This table reports calculated formation energy, density and mean nearest-neighbour distance for 15 crystals that contain silicon. The calculations used PBEsol in VASP. The mean atomic mass is not a result of the calculations but follows directly from the chemical formula.

```
crystal,structure,formation energy (eV/atom),mean atomic mass (u),density (g/cm³),mean nearest-neighbour distance (Å)
Al2SiO5,Pnma,-3.036,20.3,3.2,1.6848
TiSiSe,P4/nmm,-0.961,51.6,5.5,2.5713
Pd4SiGe,Pmc2_1,-0.656,87.7,10.1,2.4149
Ni2PtIrSi3Ge,Pm,-0.614,82.7,10.2,2.3424
BeFeCoSi,F-43m,-0.603,38.0,6.7,2.3022
TiNbSi4,Pmma,-0.588,42.2,4.9,2.4991
Ti6TaNbSi8,Pmm2,-0.556,49.1,5.6,2.5867
Ni2PtSi2Ge,Pmm2,-0.434,73.5,9.4,2.3212
CoRu3Si8,Pm-3m,-0.381,48.9,5.7,2.3215
Ni3PtSi4,Cmmm,-0.353,60.4,8.5,2.4536
HfSi4GeP8,I-4,-0.090,43.7,4.0,2.2864
NiSi,P6_3/mmc,-0.043,43.4,4.8,2.2296
Si8GeSn,P1,0.041,41.6,3.2,2.3798
Si4Ge5C,R3m,0.262,48.8,4.2,2.2681
SiSn3C6,R3m,1.371,45.6,5.7,1.8707
```

In most cases, the mean atomic mass is higher where the density is higher. Comparing BeFeCoSi with Si4Ge5C gives a counterexample. The density of BeFeCoSi (6.7 g/cm³) exceeds that of Si4Ge5C (4.2 g/cm³), while the mean atomic mass of BeFeCoSi (38.0 u) is lower than that of Si4Ge5C (48.8 u). Although its atoms are heavier, Si4Ge5C is the less dense of the two, because they take up more room, 19.46 Å³ per atom against 9.39 Å³ for BeFeCoSi. As density is the mean atomic mass divided by the volume per atom, this accounts fully for the difference. A mean density of 9.4 g/cm³ is found for the 3 crystals that contain platinum, against 5.3 g/cm³ for the rest.